The table below lists the distance to the site's neighbours and change in volume per atom of 8 gold-doped crystals that contain sulfur, all of which were calculated with PBEsol in GPAW.

| crystal | crystal structure | defect | mean distance to neighbours (Å) | change in volume (%) |
|---|---|---|---|---|
| Zn6TeSeS4 | P3m1 | Au-doped, cell of 36 atoms | 2.554 | 0.4 |
| SiS2 | I-42d | Au-doped, cell of 24 atoms | 2.358 | 2.0 |
| SnS | rock salt | Au-doped, cell of 32 atoms | 2.782 | −2.4 |
| ZnGa2S4 | P-42m | Au-doped, cell of 28 atoms | 2.439 | 1.4 |
| Mn2SiS4 | Pnma | Au-doped, cell of 28 atoms | 2.669 | −0.3 |
| Cu2HgGeS4 | I-42m | Au-doped, cell of 32 atoms | 2.466 | −0.9 |
| Cu2ZnSnS4 | I-4 | Au-doped, cell of 32 atoms | 2.446 | 0.8 |
| Lu2MgS4 | spinel | Au-doped, cell of 28 atoms | 2.470 | −0.3 |

A general tendency emerges from the data, in that a smaller change in volume per atom is usually found in crystals with a larger distance to the site's neighbours. Not all crystals follow the trend, as Au-doped Zn6TeSeS4 and Au-doped Cu2HgGeS4 show. The distance to the site's neighbours is larger for Au-doped Zn6TeSeS4 (2.554 Å versus 2.466 Å), but the change in volume per atom of Au-doped Zn6TeSeS4, 0.4 %, is larger than that of Au-doped Cu2HgGeS4, −0.9 %.